### Birefringence, static permittivity, electronic permittivity and band gap across crystals of space group P6_3/m

This entry collects birefringence, static permittivity, electronic permittivity and band gap of 6 crystals of space group P6_3/m. We calculated everything with PBE, using VASP.

```
crystal	birefringence, extraordinary less ordinary index	static relative permittivity	electronic relative permittivity	band gap (eV)
LaBr3	0.1110	10.7	4.4	3.023
SiP2O7	0.0028	6.2	2.6	5.768
SiAs2O7	-0.0014	9.2	3.2	2.923
LaCl3	0.0924	10.2	3.7	3.763
LaI3	0.1371	11.2	5.4	2.203
Si3N4	0.0203	8.1	4.3	4.248
```

In most cases the crystal with the higher static permittivity has the smaller band gap. LaBr3 and SiAs2O7 don't fit this. The static permittivity of LaBr3 is higher (10.7 vs. 9.2), but its band gap of 3.023 eV is larger than the 2.923 eV of SiAs2O7. On average, the band gap is 2.996 eV for the 3 crystals that contain lanthanum and 4.313 eV for the others.